This table holds calculated minimum direct gap and formation energy for 12 crystals of space group Pm that contain selenium. The calculations used PBE and were run in SIESTA. I did not calculate the mean atomic mass. It comes directly from the chemical formula.

```
crystal       minimum direct gap (eV)  formation energy (eV/atom)  mean atomic mass (u)
MgZn3TeSe2S                      0.67                     -0.7123                    67
Cd3HgSeS3                        0.58                     -0.6264                    89
Mg3HgSeS3                        1.49                     -1.2007                    56
MgZn3SeS3                        2.03                     -0.9324                    49
Sn2Pb2Te2SeS                     0.32                     -0.4492                   127
BaZnSeO                          1.06                     -1.7286                    74
Sb2Te2Se                         0.34                     -0.1816                   116
MgZn2CdSe4                       1.35                     -0.7958                    73
HgPb3SeS3                        1.28                     -0.5059                   125
BaMgSeO                          1.95                     -2.0989                    64
MgHg3SeS3                        0.22                     -0.5919                   100
MgCd3SeS3                        1.35                     -0.8477                    67
```

- The minimum direct gap is largest for MgZn3SeS3 (2.03 eV) and smallest for MgHg3SeS3 (0.22 eV).
- Where the mean atomic mass is higher, the minimum direct gap is mostly smaller.
- An exception to this is HgPb3SeS3. Its mean atomic mass (125 u) is higher than that of Cd3HgSeS3 (89 u), yet its minimum direct gap (1.28 eV) is larger than the 0.58 eV of Cd3HgSeS3.
- Averaged over the 3 crystals that contain tellurium, the minimum direct gap is 0.44 eV. For the rest it is 1.26 eV.
- Along MgZn3SeS3 2.03 eV, MgCd3SeS3 1.35 eV, MgHg3SeS3 0.22 eV, where one element moves down its group, the minimum direct gap falls step by step.
- For Sn2Pb2Te2SeS the minimum direct gap is 0.32 eV and for HgPb3SeS3 it is 1.28 eV, a clear difference, even though their mean atomic mass values, 127 u and 125 u, are nearly the same.